This entry gives change in volume per atom and distance to the site's neighbours for 9 point defects in crystals that contain selenium. The values come from PET-OMat-S+D3(BJ) calculations in UPET.

```
crystal	crystal structure	defect	change in volume (%)	mean distance to neighbours (Å)
InSe	P-6m2	6.25% Bi	1.67	2.87
Ga3InSe4	P3m1	8.33% Sn	1.41	2.65
GaSe	P6_3/mmc	Sb-doped, cell of 32 atoms	1.16	2.60
Cd3HgSeS3	P3m1	8.33% In	0.38	2.58
PtSn3SeS7	R3m	P-doped, cell of 48 atoms	-0.20	2.58
WSeS	P6_3mc	Cl-doped, cell of 24 atoms	0.35	2.48
GaIn3Se4	P3m1	Si-doped, cell of 32 atoms	0.05	2.45
W2SeS3	P3m1	8.33% P	-0.21	2.44
ZnSe	wurtzite	Al-doped, cell of 36 atoms	-0.08	2.41
```

Distance to the site's neighbours and change in volume per atom tend to rise together. Where the distance to the site's neighbours is larger, the change in volume per atom is mostly larger. An example that breaks the trend is P-doped PtSn3SeS7, whose distance to the site's neighbours of 2.58 Å is larger than the 2.45 Å of Si-doped GaIn3Se4, but whose change in volume per atom of -0.20 % is smaller than the 0.05 % of Si-doped GaIn3Se4. InSe with 6.25% Bi has the largest change in volume per atom in the table, 1.67 %. W2SeS3 with 8.33% P has the smallest change in volume per atom, -0.21 %.